This exercise uses 13 crystals that contain titanium. Their minimum direct gaps come from calculations with WC in Quantum ESPRESSO 7.5. All structures were first relaxed. This was done with r2SCAN. Unlike the other values, the mean atomic mass follows directly from the formula.

| crystal | structure | minimum direct gap (eV) | mean atomic mass (u) |
|---|---|---|---|
| TiGeO4 | F-43m | 4.465 | 30.7 |
| Sr2ZrTiO6 | Pmm2 | 2.841 | 41.0 |
| TiGeN2O | Cc | 2.690 | 32.9 |
| ZrTiPb2O6 | I4mm | 2.628 | 64.9 |
| Ca3HfTi2O9 | P-3m1 | 2.488 | 35.9 |
| Sr3HfTi2O9 | P-3m1 | 2.459 | 45.4 |
| Ca3HfTiO7 | I4mm | 2.086 | 38.2 |
| BaTi2SnO6 | Amm2 | 2.065 | 44.8 |
| ZrTiO4 | Pmmm | 1.920 | 33.8 |
| Rb2TiCu2S4 | P4_2/mcm | 1.885 | 52.7 |
| BaTiO3 | cubic perovskite | 1.883 | 46.6 |
| TiCoSb | half-Heusler | 1.772 | 76.2 |
| ZrTiPb2O6 | P4/mmm | 1.675 | 64.9 |

The minimum direct gap ranges from 1.675 eV for ZrTiPb2O6 (P4/mmm) to 4.465 eV for TiGeO4. There is a trend. A larger minimum direct gap tends to go with a lower mean atomic mass. Not every pair follows the trend. Take ZrTiPb2O6 (I4mm) and ZrTiO4, with a minimum direct gap of 2.628 eV and 1.920 eV. The mean atomic mass values are 64.9 u and 33.8 u. So the mean atomic mass of ZrTiPb2O6 (I4mm) is higher, against the trend. A calculation like this does not show that a crystal can be made. Some of these crystals exist only on paper.